Listed are 8 crystals of three elements with their minimum optical phonon frequency, longitudinal speed of sound, transverse speed of sound and density, all calculated with PET-OMat-S as implemented in UPET.

| crystal | structure | min. optical phonon at Γ (cm⁻¹) | longitudinal speed of sound (km/s) | transverse speed of sound (km/s) | density (g/cm³) |
|---|---|---|---|---|---|
| CaPbH4 | Pmn2_1 | 26.05 | 3.446 | 1.938 | 5.30 |
| Y3TiN4 | Cmmm | 61.69 | 7.655 | 4.665 | 5.80 |
| TiWSi4 | F222 | 170.46 | 7.103 | 4.274 | 6.87 |
| NiRuGe2 | P2_1/m | 94.76 | 5.052 | 2.542 | 8.76 |
| Co5Ni2Cu | P3m1 | 52.82 | 5.617 | 3.060 | 9.04 |
| GdAgPb | P6_3/mmc | -65.87 | 3.049 | 1.687 | 10.25 |
| Fe9Pt2Ge | Cmmm | 44.41 | 4.085 | 1.566 | 10.52 |
| Ta2Nb2C3 | I4/mmm | 139.73 | 6.478 | 3.636 | 10.93 |

The transverse speed of sound tends to follow the longitudinal speed of sound: a higher longitudinal speed of sound usually comes with a higher transverse speed of sound. The tendency does not hold for Fe9Pt2Ge and CaPbH4. With a higher longitudinal speed of sound (4.085 km/s against 3.446 km/s), Fe9Pt2Ge still has a lower transverse speed of sound (1.566 km/s against 1.938 km/s). The longitudinal speed of sound of Y3TiN4, 7.655 km/s, is the highest longitudinal speed of sound listed, while that of GdAgPb, 3.049 km/s, is the lowest longitudinal speed of sound. Imaginary phonon frequencies appear in this table with a negative sign. A structure with such frequencies is not stable in this form.